Using GPAW 26.7.0 with MS2, we calculated the effective hole mass, effective electron mass and minimum direct gap of 6 crystals that contain oxygen. The table summarizes the values. The calculations were performed on crystal structures previously relaxed with rev-vdW-DF2. The mean atomic mass in the table is not a result of the calculations. It follows directly from the formula.

| crystal | structure | hole mass (mₑ) | mean atomic mass (u) | electron mass (mₑ) | minimum direct gap (eV) |
|---|---|---|---|---|---|
| GeSnO2 | Cmc2_1 | 0.95 | 55.8 | 0.43 | 2.139 |
| HfPbO3 | P4mm | 0.55 | 86.7 | 0.30 | 2.628 |
| MgSi2GeO6 | R3 | 1.22 | 24.9 | 1.19 | 3.696 |
| Ge5O6 | P2_1/c | 0.91 | 41.7 | 0.51 | 2.336 |
| GeSnO2 | Pmc2_1 | 0.54 | 55.8 | 0.36 | 1.698 |
| PbZrO3 | P4mm | 0.56 | 69.3 | 0.32 | 2.627 |

The effective electron mass and the mean atomic mass mostly move in opposite directions. A crystal with a larger effective electron mass usually has a lower mean atomic mass. At the upper end of the effective electron mass values is MgSi2GeO6, with 1.19 mₑ. At the lower end is HfPbO3, with 0.30 mₑ.